## Calculated mean nearest-neighbour distance, work function and net spin moment per atom of films that contain iron

This table contains calculated mean nearest-neighbour distance, work function and net spin moment per atom for 10 films that contain iron. Method: PBE. Program: VASP.

| crystal | crystal structure | film | mean nearest-neighbour distance (Å) | work function (eV) | net moment per atom (μB) |
|---|---|---|---|---|---|
| Fe4B3(001) | C2/c | 3.7 Å | 1.9192 | 4.5 | 1.01 |
| FeSe(10-10) | wurtzite | 10.1 Å | 2.3468 | 5.0 | 1.24 |
| AlFe2Co3(110) | P4/mmm | 4.0 Å | 2.3691 | 4.7 | 1.57 |
| LiFeAs(100) | – | 8 Å, Li at the surface | 2.4144 | 4.1 | 0.55 |
| Fe4Ni(001) | – | 7 Å, Fe at the surface | 2.4397 | 3.8 | 2.36 |
| FeCo2(0001) | – | 12 Å, Co at the surface | 2.4803 | 4.9 | 1.94 |
| TiAlFe2(110) | – | 8 Å, Ti at the surface | 2.4921 | 4.8 | 0.29 |
| FeSb2(010) | Pnnm | 6.5 Å | 2.5535 | 4.6 | 0.48 |
| Mn2FeSn(100) | Ama2 | 6.4 Å | 2.5619 | 4.3 | 2.18 |
| FeNiPt2(110) | P4/mmm | 7.7 Å | 2.6166 | 5.1 | 1.10 |

Between work function and net spin moment per atom there is no evident correlation here. Fe4Ni(001) has the smallest work function in the table, at 3.8 eV. The largest work function, 5.1 eV, is found for FeNiPt2(110).